Computed volume per atom and density of states near the Fermi level, crystals of space group P-3m1

The following table holds calculated volume per atom and density of states near the Fermi level for 11 crystals of space group P-3m1. We run all calculations with LDA in VASP.

| crystal | volume per atom (Å³) | DOS within 0.2 eV of the Fermi level (states/eV per atom) |
|---|---|---|
| MnCu2 | 10.658 | 0.996 |
| Ta3SiGe2 | 16.941 | 0.668 |
| TiNb2N3 | 10.100 | 0.436 |
| Ge2P2Te | 22.013 | 0.417 |
| InAuSn2 | 24.924 | 0.353 |
| LiAuSn2 | 21.078 | 0.349 |
| Zr2HfSe6 | 22.143 | 0.318 |
| ZrHf2CN2 | 11.598 | 0.269 |
| Co2PdSi6 | 13.306 | 0.262 |
| Co2PtSi6 | 13.395 | 0.248 |
| Co2NiSi6 | 12.405 | 0.214 |

In this table, volume per atom and density of states near the Fermi level show no clear relation. Averaging the density of states near the Fermi level gives 0.241 states/eV per atom over the 3 crystals that contain cobalt and 0.476 states/eV per atom over the others. MnCu2 shows the highest density of states near the Fermi level in the table, at 0.996 states/eV per atom, while Co2NiSi6 has the lowest, at 0.214 states/eV per atom. Expect slightly too small volumes from LDA, and therefore slightly too high densities.